### Computed values: formation energy and lattice parameter a of crystals with the fluorite structure

Below are the formation energy and lattice parameter a of 6 crystals with the fluorite structure. We calculated them with revTPSS, using VASP. Bear in mind that the mean atomic mass is not a computed value. The formula fixes it.

```
crystal	formation energy (eV/atom)	a (Å)	mean atomic mass (u)
CaCl2	-2.437	6.7250	37.0
CaF2	-3.928	5.4736	26.0
MgF2	-3.391	4.9388	20.8
CaBr2	-2.130	7.1485	66.6
CaH2	-0.653	5.4197	14.0
CdF2	-2.150	5.4221	50.1
```

Of all the crystals here, CaBr2 has the largest lattice parameter a: 7.1485 Å. At the other end sits MgF2, with 4.9388 Å. On the whole, a crystal with a larger lattice parameter a also has a higher mean atomic mass. This is a tendency, not a law. CaCl2 and CdF2 break the pattern. With 6.7250 Å against 5.4221 Å, CaCl2 has the larger lattice parameter a. Its mean atomic mass of 37.0 u is lower than the 50.1 u of CdF2. Down one group of the periodic table the lattice parameter a climbs step by step: CaF2 5.4736 Å, CaCl2 6.7250 Å, CaBr2 7.1485 Å. Take the averages. The 3 crystals that contain fluorine come to 5.2782 Å in lattice parameter a, and the rest to 6.4311 Å.